Computed effective hole mass and band gap for crystals of space group P1

We calculate effective hole mass and band gap for 10 crystals of space group P1 with GLLB-SC, running GPAW, and list the results below. We take structures that were relaxed beforehand with PBEsol, not with the method of these calculations. The mean atomic mass is not a calculated result. It follows directly from the formula. Whether each of these crystals can actually be made does not follow from the calculations, and some are known only on paper.

```
crystal         mean atomic mass (u)  hole mass (mₑ)  band gap (eV)
Ge2SnPbBi4Te10                 143.5           0.227            0.4
GePbBi2Te5                     148.4           0.209            0.7
Hf2Sn2SeS7                      74.8           0.552            0.7
Mg3ZnSi4As8                     53.1           0.306            2.0
MgZnCd2Te3S                     91.2           0.327            2.2
MgZnCd2Te2S2                    79.2           0.386            2.5
MgZnCd2TeS3                     67.3           0.456            2.8
Mg3ZnCd2Se6                     69.7           0.471            2.9
Si2As3PO14                      26.8           2.696            5.1
BaPb2As2O8                      63.8           1.839            5.4
```

Among these crystals, BaPb2As2O8 shows the largest band gap (5.4 eV), while Ge2SnPbBi4Te10 shows the smallest (0.4 eV). The table shows the band gap mostly following the effective hole mass: larger effective hole mass, larger band gap.

Not every pair follows the pattern. For Hf2Sn2SeS7 and MgZnCd2Te2S2, the effective hole masses are 0.552 mₑ and 0.386 mₑ, so Hf2Sn2SeS7 has the larger effective hole mass, yet the band gaps are 0.7 eV and 2.5 eV, and the band gap of Hf2Sn2SeS7 is the smaller one. The 3 crystals that contain arsenic have a mean band gap of 4.2 eV. The others average 1.7 eV.